Computed outward shift of the neighbours and maximum shift of a host atom for point defects in crystals that contain silver

For 9 point defects in crystals that contain silver, the table gives the outward shift of the neighbours and maximum shift of a host atom as calculated with PBE in VASP.

```json
[
  {"crystal": "Ag4Br3Cl", "crystal structure": "Pm-3m", "defect": "Br vacancy, cell of 31 atoms", "mean outward shift of neighbours (Å)": -0.81, "max. shift of a host atom (Å)": 0.83},
  {"crystal": "AgCl", "crystal structure": "Immm", "defect": "Cl vacancy, +3% biaxial strain in the (110) plane, cell of 31 atoms", "mean outward shift of neighbours (Å)": -0.73, "max. shift of a host atom (Å)": 0.77},
  {"crystal": "InAgTeSe", "crystal structure": "I2_12_12_1", "defect": "In vacancy, cell of 31 atoms", "mean outward shift of neighbours (Å)": -0.18, "max. shift of a host atom (Å)": 0.27},
  {"crystal": "K2AgBi", "crystal structure": "Cmcm", "defect": "Bi vacancy, cell of 31 atoms", "mean outward shift of neighbours (Å)": -0.09, "max. shift of a host atom (Å)": 0.24},
  {"crystal": "InAg9SnSb", "crystal structure": "P4mm", "defect": "Ag vacancy (next to 8 Ag, 2 In and 2 Sn), cell of 23 atoms", "mean outward shift of neighbours (Å)": -0.02, "max. shift of a host atom (Å)": 0.09},
  {"crystal": "Mg2In3Ag3", "crystal structure": "P-6m2", "defect": "Ag-on-Mg antisite (site 2 of 2), cell of 24 atoms", "mean outward shift of neighbours (Å)": -0.01, "max. shift of a host atom (Å)": 0.06},
  {"crystal": "AgSnSe2", "crystal structure": "R-3m", "defect": "Ag-on-Sn antisite, cell of 28 atoms", "mean outward shift of neighbours (Å)": 0.00, "max. shift of a host atom (Å)": 0.06},
  {"crystal": "LiMg3Ag4", "crystal structure": "Im-3m", "defect": "Ag-on-Mg antisite, cell of 32 atoms", "mean outward shift of neighbours (Å)": 0.02, "max. shift of a host atom (Å)": 0.04},
  {"crystal": "AgAu", "crystal structure": "R-3m", "defect": "Ag-on-Au antisite, cell of 32 atoms", "mean outward shift of neighbours (Å)": 0.00, "max. shift of a host atom (Å)": 0.01}
]
```

Where the maximum shift of a host atom is larger, the outward shift of the neighbours is mostly smaller. Against this tendency, the Ag-on-Mg antisite in LiMg3Ag4 has a larger maximum shift of a host atom than the Ag-on-Au antisite in AgAu (0.04 Å and 0.01 Å) and still a larger outward shift of the neighbours (0.02 Å and 0.00 Å). The Ag-on-Mg antisite in LiMg3Ag4 has the largest outward shift of the neighbours in the table (0.02 Å), and the Br vacancy in Ag4Br3Cl has the smallest outward shift of the neighbours (−0.81 Å).